## Computed densities for crystals that contain oxygen

For 15 crystals that contain oxygen, the densities were calculated with PBE in VASP and are given in the table. Unlike the other columns, the mean atomic mass is not calculated but taken from the formula.

| crystal | mean atomic mass (u) | density (g/cm³) |
|---|---|---|
| Ir3O (Im-3m) | 148 | 16.2 |
| Ho2O (Fddd) | 115 | 9.7 |
| Zn3O (C2/m) | 53 | 6.6 |
| La2O (P3m1) | 98 | 6.0 |
| SrGeO3 (cubic perovskite) | 42 | 6.0 |
| CuO (Cccm) | 40 | 5.9 |
| Te3O (ReO3 type) | 100 | 5.9 |
| FeO2 (P6/mmm) | 29 | 5.3 |
| MgO (P-3m1) | 20 | 3.5 |
| Na2GeO2 (Cmcm) | 30 | 3.2 |
| Si5O (I4/mmm) | 26 | 2.9 |
| TiO3 (C2/m) | 24 | 2.8 |
| K2ZrO2 (P6/mmm) | 40 | 2.8 |
| Al4O (Cmmm) | 25 | 2.6 |
| Mg3O2 (R32) | 21 | 1.6 |

A higher mean atomic mass mostly goes with a higher density in this table. The tendency does not hold for K2ZrO2 and MgO. Although K2ZrO2 has a higher mean atomic mass, 40 u against 20 u, its density of 2.8 g/cm³ is lower than the 3.5 g/cm³ of MgO.

The atoms of K2ZrO2 are heavier on average, yet it is the less dense of the two. Its atoms take up more room, with a volume per atom of 23.97 Å³ against 9.69 Å³ for MgO. Density is mean atomic mass divided by volume per atom. The larger volume therefore accounts for the difference. Another exception concerns Te3O and Zn3O. The mean atomic mass of Te3O is higher (100 u against 53 u), but its density is lower (5.9 g/cm³ against 6.6 g/cm³ for Zn3O). Te3O is less dense than Zn3O although its atoms are heavier. Density equals mean atomic mass over volume per atom. The volume per atom of Te3O is 28.23 Å³, compared with 13.39 Å³ for Zn3O. This larger volume explains the lower density. The density ranges from 1.6 g/cm³ for Mg3O2 to 16.2 g/cm³ for Ir3O.